**Calculated values: degree of spin polarisation near the Fermi level and maximum atomic spin moment of crystals of three elements**

This table gives calculated degree of spin polarisation near the Fermi level and maximum atomic spin moment for 6 crystals of three elements. The calculations used r2SCAN+rVV10 and were run in the unnamed plane-wave code.

| crystal | degree of spin polarisation (%) | max. spin moment of an atom (μB) |
|---|---|---|
| MnAuSb (P4/nmm) | 9.0 | 4.240 |
| SrTi3O6 (P4/mmm) | 79.3 | 1.609 |
| VAsSe4 (P-6m2) | 9.9 | 1.079 |
| VSbSe4 (P-6m2) | 25.9 | 1.199 |
| VBiSe4 (P-6m2) | 25.9 | 1.250 |
| LaVSe4 (P-6m2) | 87.3 | 2.190 |

Knowing the degree of spin polarisation near the Fermi level of a crystal in this table gives little indication of its maximum atomic spin moment. For the series VAsSe4 1.079 μB, VSbSe4 1.199 μB, VBiSe4 1.250 μB, whose members differ only in one element taken from successive periods of the same group, the maximum atomic spin moment increases at every step.